This table holds defect formation energy and maximum shift of a host atom of 13 scandium interstitials, all worked out by calculation in UPET 0.3.1 with PET-OMat-S.

| crystal | crystal structure | defect | defect formation energy (eV) | max. shift of a host atom (Å) |
|---|---|---|---|---|
| ScInO3 | R32 | Sc interstitial, cell of 41 atoms | 0.50 | 3.1 |
| ScTaPb2O6 | Amm2 | Sc interstitial, cell of 31 atoms | 0.72 | 2.6 |
| ScIn3N4 | Pm-3m | Sc interstitial, cell of 33 atoms | 4.22 | 2.1 |
| ScAl2InN4 | Pm | Sc interstitial, cell of 33 atoms | 2.46 | 0.9 |
| ScIn3O6 | R3 | Sc interstitial, cell of 31 atoms | -0.27 | 0.7 |
| ScAlN2 | P3m1 | Sc interstitial, cell of 37 atoms | 4.55 | 0.6 |
| Sc2Sn2O7 | Fd-3m | Sc interstitial, cell of 45 atoms | 3.04 | 0.5 |
| ScNbO4 | P2/c | Sc interstitial, cell of 25 atoms | -0.38 | 0.4 |
| YSc2N3 | C2/m | Sc interstitial, cell of 25 atoms | 6.56 | 0.4 |
| Sc8N5 | R-3m | Sc interstitial, cell of 53 atoms | 4.93 | 0.4 |
| ScAlMgO4 | R3m | Sc interstitial, +0.5% biaxial strain in the (0001) plane, cell of 29 atoms | 5.39 | 0.3 |
| Sc2Se3 | R-3 | Sc interstitial, cell of 41 atoms | -1.85 | 0.2 |
| ScNiSb | half-Heusler | Sc interstitial, cell of 25 atoms | 2.19 | 0.2 |

Of the crystals listed, the Sc interstitial in YSc2N3 has the highest defect formation energy (6.56 eV). The lowest belongs to the Sc interstitial in Sc2Se3 (-1.85 eV). The defect formation energy and the maximum shift of a host atom appear unrelated across this table. Mean defect formation energy: 4.54 eV for the 5 crystals that contain nitrogen, 1.17 eV for the rest.